The table below gathers 11 crystals of the WC type and gives their lattice parameter a and density of states near the Fermi level, all calculated with r2SCAN in VASP 6.6.1.

\begin{tabular}{lrr}
\hline
crystal & a (Å) & DOS within 0.2 eV of the Fermi level (states/eV per atom) \\
\hline
SnS & 3.8575 & 0.20 \\
BP & 3.0215 & 0.28 \\
InCu & 3.1303 & 0.29 \\
WSi & 3.1278 & 0.31 \\
GeC & 3.0484 & 0.36 \\
TaS & 3.2694 & 0.58 \\
TaCu & 2.7725 & 0.58 \\
NbCo & 2.8015 & 1.03 \\
MnFe & 2.4494 & 1.13 \\
TiCo & 2.8885 & 1.21 \\
MnCo & 2.4411 & 1.29 \\
\hline
\end{tabular}

As a rule, crystals with a larger lattice parameter a here have a lower density of states near the Fermi level, though the pattern is not without exceptions. Not every crystal follows suit. Although TaS exceeds BP in lattice parameter a, with 3.2694 Å against 3.0215 Å, its density of states near the Fermi level of 0.58 states/eV per atom is higher than that of BP, which is 0.28 states/eV per atom. Likewise, the lattice parameter a of TiCo is larger than that of TaCu, 2.8885 Å against 2.7725 Å, and still its density of states near the Fermi level is higher, with 1.21 states/eV per atom for TiCo compared with 0.58 states/eV per atom for TaCu.